### Computed formation energy, mean nearest-neighbour distance and density for crystals of space group I4mm

I calculated the formation energy, mean nearest-neighbour distance and density of 11 crystals of space group I4mm with rVV10 in the unnamed plane-wave code and list the results in the table below.

```json
[
  {"crystal": "HfPtPbO4", "formation energy (eV/atom)": -1.5759, "mean nearest-neighbour distance (Å)": 2.04, "density (g/cm³)": 10.4},
  {"crystal": "HfPdPbO4", "formation energy (eV/atom)": -1.6892, "mean nearest-neighbour distance (Å)": 2.05, "density (g/cm³)": 9.2},
  {"crystal": "HfNiPbO4", "formation energy (eV/atom)": -1.9541, "mean nearest-neighbour distance (Å)": 2.02, "density (g/cm³)": 9.2},
  {"crystal": "Zr4Ti4Ag3Au", "formation energy (eV/atom)": -0.1386, "mean nearest-neighbour distance (Å)": 2.87, "density (g/cm³)": 7.6},
  {"crystal": "CdPdSb3", "formation energy (eV/atom)": 0.0501, "mean nearest-neighbour distance (Å)": 2.90, "density (g/cm³)": 7.6},
  {"crystal": "CdGePb2O4", "formation energy (eV/atom)": -1.0885, "mean nearest-neighbour distance (Å)": 2.25, "density (g/cm³)": 7.4},
  {"crystal": "CdAgSb3", "formation energy (eV/atom)": 0.1713, "mean nearest-neighbour distance (Å)": 2.95, "density (g/cm³)": 7.1},
  {"crystal": "ZnCd3O4", "formation energy (eV/atom)": -0.9616, "mean nearest-neighbour distance (Å)": 2.13, "density (g/cm³)": 7.0},
  {"crystal": "In4BiSb3", "formation energy (eV/atom)": 0.0264, "mean nearest-neighbour distance (Å)": 3.08, "density (g/cm³)": 7.0},
  {"crystal": "Zr4Ti4CuAg3", "formation energy (eV/atom)": -0.0577, "mean nearest-neighbour distance (Å)": 2.85, "density (g/cm³)": 6.8},
  {"crystal": "GeSn3O4", "formation energy (eV/atom)": -1.3804, "mean nearest-neighbour distance (Å)": 2.17, "density (g/cm³)": 5.7}
]
```

CdAgSb3 shows the highest formation energy in the table, 0.1713 eV/atom, while HfNiPbO4 shows the lowest, -1.9541 eV/atom. A higher formation energy mostly goes along with a larger mean nearest-neighbour distance in this set. An exception is found for HfPtPbO4 and HfPdPbO4: the formation energy of HfPtPbO4 is higher (-1.5759 eV/atom against -1.6892 eV/atom), yet its mean nearest-neighbour distance is smaller (2.04 Å against 2.05 Å).